# Band gaps across crystals that contain fluorine

I ran 10 crystals that contain fluorine through VASP 6.6.1 at the r2SCAN+D4 level. The table gives their band gaps. I didn't relax the structures with the method used here. They had been relaxed with r2SCAN beforehand. The mean atomic mass is not a result of the runs. It comes from the formula.

| crystal | structure | band gap (eV) | mean atomic mass (u) |
|---|---|---|---|
| BeF2 | P3_121 | 9.43 | 15.7 |
| NaBF4 | Cmcm | 9.20 | 18.3 |
| MgF2 | fluorite | 7.37 | 20.8 |
| CaMg3F8 | Pm-3m | 7.16 | 22.1 |
| CaMgF4 | P4/mmm | 7.07 | 23.4 |
| Ca3MgF8 | Pm-3m | 7.14 | 24.7 |
| CaF2 | fluorite | 7.93 | 26.0 |
| RbKCa2F6 | Fm-3m | 7.22 | 31.9 |
| Cs2SeBrF6 | Fm-3m | 0.00 | 53.9 |
| Cs2TeBrF6 | Fm-3m | 0.00 | 58.7 |

If you sort by mean atomic mass, the band gap mostly drops as you go. A higher mean atomic mass tends to mean a smaller band gap. It doesn't hold for every pair. CaF2 has a mean atomic mass of 26.0 u and CaMg3F8 one of 22.1 u. Still, the band gap of CaF2 (7.93 eV) is larger than that of CaMg3F8 (7.16 eV).